We calculate the formation energy, elastic constant C33, bulk modulus and elastic constant C11 of 18 crystals that contain lead with PET-OMAD-S, using UPET, and collect the values in the table below.

| crystal | structure | formation energy (eV/atom) | C33 (GPa) | bulk modulus (GPa) | C11 (GPa) |
|---|---|---|---|---|---|
| Li4AlAu2Pb | R3m | -0.4546 | 100.6 | 58.18 | 107 |
| Ge2SnPb2C | I-4m2 | 0.7028 | 71.1 | 51.97 | 83 |
| Cu2HgPbTe4 | I-42m | -0.0525 | 58.7 | 46.80 | 58 |
| Zr2AlRh4Pb | R-3m | -0.7526 | 180.5 | 155.73 | 248 |
| Si4Ge5Pb | I-4m2 | 0.1029 | 97.6 | 67.07 | 118 |
| Si5Pb3 | R3m | 0.3685 | 103.0 | 53.37 | 92 |
| Ge4SnPb3 | I-42m | 0.2135 | 56.0 | 43.43 | 56 |
| CdPbS2 | R-3m | -0.5448 | 100.5 | 67.88 | 98 |
| Hg4PbSe2S3 | I4mm | -0.1397 | 121.4 | 62.04 | 84 |
| Ca4Au2PbBi | R-3m | -0.7437 | 48.6 | 40.94 | 71 |
| GeSn2Pb | P3m1 | 0.1377 | 73.7 | 40.31 | 60 |
| Ge11Pb | P3m1 | 0.0800 | 119.2 | 56.70 | 100 |
| Ta3Nb3Pb2 | R32 | 0.1601 | 191.2 | 159.42 | 211 |
| Pb5Te4S | I4/mmm | -0.3787 | 117.0 | 41.29 | 68 |
| La2Sc2SiPb | I4mm | -0.5447 | 117.1 | 58.30 | 125 |
| Si2Ge4SnPb | P3m1 | 0.1685 | 118.1 | 56.96 | 97 |
| SnPbS4 | I-4 | -0.1262 | 33.0 | 13.61 | 21 |
| Cs2SnPbI6 | P4/m | -1.1163 | 40.6 | 16.45 | 21 |

The bulk modulus ranges from 13.61 GPa for SnPbS4 to 159.42 GPa for Ta3Nb3Pb2. On the whole, the elastic constant C11 rises with the bulk modulus, with some exceptions. An exception is Hg4PbSe2S3: its bulk modulus of 62.04 GPa is higher than that of Ge11Pb (56.70 GPa), while its elastic constant C11 of 84 GPa is lower than that of Ge11Pb (100 GPa).